## The volume per atom and density of some crystals that contain carbon

For 11 crystals that contain carbon, we worked out the volume per atom and density. The method was PET-MAD-S 1.6, and the program was UPET 0.3.1. The table shows the values. The column with the mean atomic mass needs no calculation. The formula is enough to find it.

| crystal | structure | mean atomic mass (u) | volume per atom (Å³) | density (g/cm³) |
|---|---|---|---|---|
| Zr4P4C | I4/mmm | 56 | 24.232 | 3.8 |
| Si3Ge3C | Cm | 45 | 17.991 | 4.1 |
| Si4Ge4SnC | R3m | 53 | 20.384 | 4.3 |
| Y5Si3C | P6_3/mcm | 60 | 22.443 | 4.4 |
| Si3SnC4 | Pmm2 | 31 | 11.646 | 4.5 |
| CsW2C6 | Fd-3m | 64 | 20.694 | 5.1 |
| SiGe5C2 | R3m | 52 | 16.666 | 5.2 |
| Ge5C | I-4m2 | 63 | 18.765 | 5.5 |
| TiTa2AlC2 | P3m1 | 77 | 13.002 | 9.8 |
| TaMoC2 | R-3m | 75 | 10.721 | 11.7 |
| Ta3CN2 | Imm2 | 97 | 11.679 | 13.8 |

Crystals with a higher density mostly have a smaller volume per atom. This is a trend, not a strict rule. CsW2C6 and Si3Ge3C go against this trend. The density of CsW2C6 is higher (5.1 g/cm³ against 4.1 g/cm³). But its volume per atom is larger (20.694 Å³ against 17.991 Å³). Density is mass per volume. CsW2C6 has more volume per atom than Si3Ge3C, but its mean atomic mass is higher (64 u against 45 u). This is why CsW2C6 is the denser one. The same happens with Ge5C and Si3SnC4. Ge5C has a higher density than Si3SnC4, 5.5 g/cm³ compared with 4.5 g/cm³. Its volume per atom is larger, though: 18.765 Å³ compared with 11.646 Å³. For Ge5C the mean atomic mass is 63 u. For Si3SnC4 it is only 31 u. This difference makes Ge5C denser, even though its volume per atom is larger.